Worked example: minimum direct gap, density and lattice parameter a of crystals of space group P-4m2

The following table contains calculated values of minimum direct gap, density and lattice parameter a for 6 crystals of space group P-4m2. The calculations were carried out in VASP 6.6.1 with optB86b-vdW. The mean atomic mass in the table is not a result of the calculations. It follows directly from the formula.

```json
[
  {"crystal": "MgGeP2", "minimum direct gap (eV)": 0.22, "mean atomic mass (u)": 40, "density (g/cm³)": 2.950, "a (Å)": 3.883},
  {"crystal": "ZrHfSe4", "minimum direct gap (eV)": 0.34, "mean atomic mass (u)": 98, "density (g/cm³)": 6.847, "a (Å)": 4.605},
  {"crystal": "ZrGeO4", "minimum direct gap (eV)": 1.04, "mean atomic mass (u)": 38, "density (g/cm³)": 5.872, "a (Å)": 3.451},
  {"crystal": "Al2AsP", "minimum direct gap (eV)": 1.48, "mean atomic mass (u)": 40, "density (g/cm³)": 3.029, "a (Å)": 3.958},
  {"crystal": "ZrTiO4", "minimum direct gap (eV)": 2.40, "mean atomic mass (u)": 34, "density (g/cm³)": 5.310, "a (Å)": 3.500},
  {"crystal": "ZrHfO4", "minimum direct gap (eV)": 4.35, "mean atomic mass (u)": 56, "density (g/cm³)": 8.293, "a (Å)": 3.588}
]
```

The smallest lattice parameter a in this set, 3.451 Å, belongs to ZrGeO4, and the largest lattice parameter a, 4.605 Å, belongs to ZrHfSe4. It can be seen that lattice parameter a and mean atomic mass mostly rise together: the crystals with a larger lattice parameter a usually have a higher mean atomic mass. An exception to this tendency is formed by Al2AsP and ZrHfO4. The lattice parameter a of Al2AsP is larger (3.958 Å against 3.588 Å), yet its mean atomic mass (40 u) is lower than that of ZrHfO4 (56 u).